Calculated band gap, lattice parameter c, density and volume per atom of crystals of space group P2/c that contain germanium

Values of band gap, lattice parameter c, density and volume per atom are given for 7 crystals of space group P2/c that contain germanium. All were obtained from PBEsol calculations performed with VASP 6.6.1.

| crystal | band gap (eV) | c (Å) | density (g/cm³) | volume per atom (Å³) |
|---|---|---|---|---|
| NbGeO4 | 0.0 | 4.945 | 6.1 | 10.439 |
| GeSnO4 | 1.5 | 5.009 | 6.7 | 10.541 |
| Hf2SiGeO8 | 4.8 | 5.580 | 7.3 | 11.095 |
| HfGeO4 | 3.6 | 5.621 | 7.2 | 12.104 |
| ZrGeO4 | 3.4 | 5.652 | 5.1 | 12.327 |
| Ti2Si3Ge | 0.0 | 4.914 | 4.9 | 14.218 |
| Ti2SiGe3 | 0.0 | 4.992 | 6.3 | 15.066 |

- The largest and smallest values of the lattice parameter c are those of ZrGeO4 (5.652 Å) and Ti2Si3Ge (4.914 Å).
- In general, the lattice parameter c is larger where the band gap is larger.
- Hf2SiGeO8 and ZrGeO4 are one exception. Hf2SiGeO8 has the larger band gap of the two, 4.8 eV compared with 3.4 eV, while its lattice parameter c, 5.580 Å, is smaller than that of ZrGeO4, 5.652 Å.

PBEsol generally underestimates band gaps relative to experiment.